## Density, band gap and mean nearest-neighbour distance of crystals of space group Cm that contain phosphorus

For 8 crystals of space group Cm that contain phosphorus, the table gives density, band gap and mean nearest-neighbour distance. The values come from PBEsol calculations that I run in the unnamed plane-wave code. Unlike the other columns, the mean atomic mass follows directly from the formula.

<table>
<tr><th>crystal</th><th>density (g/cm³)</th><th>band gap (eV)</th><th>mean nearest-neighbour distance (Å)</th><th>mean atomic mass (u)</th></tr>
<tr><td>In5Bi2AsP2</td><td>6.169</td><td>0.000</td><td>2.63</td><td>112.9</td></tr>
<tr><td>Ga2In2Sb3P</td><td>5.450</td><td>0.000</td><td>2.55</td><td>95.7</td></tr>
<tr><td>Ga4Bi2AsP</td><td>6.337</td><td>0.000</td><td>2.48</td><td>100.3</td></tr>
<tr><td>GaInAsP</td><td>5.053</td><td>0.396</td><td>2.43</td><td>72.6</td></tr>
<tr><td>Al3InAsP3</td><td>3.412</td><td>1.357</td><td>2.40</td><td>45.5</td></tr>
<tr><td>AlGa5AsP5</td><td>4.036</td><td>0.501</td><td>2.31</td><td>50.4</td></tr>
<tr><td>In5AsP2N2</td><td>5.754</td><td>0.000</td><td>2.29</td><td>73.9</td></tr>
<tr><td>VMn2PO7</td><td>3.966</td><td>0.468</td><td>1.69</td><td>27.6</td></tr>
</table>

The band gap and the density mostly run against each other. A larger band gap usually comes with a lower density. AlGa5AsP5 and VMn2PO7 go against this: AlGa5AsP5 has the larger band gap (0.501 eV against 0.468 eV), yet its density is higher, 4.036 g/cm³ against 3.966 g/cm³.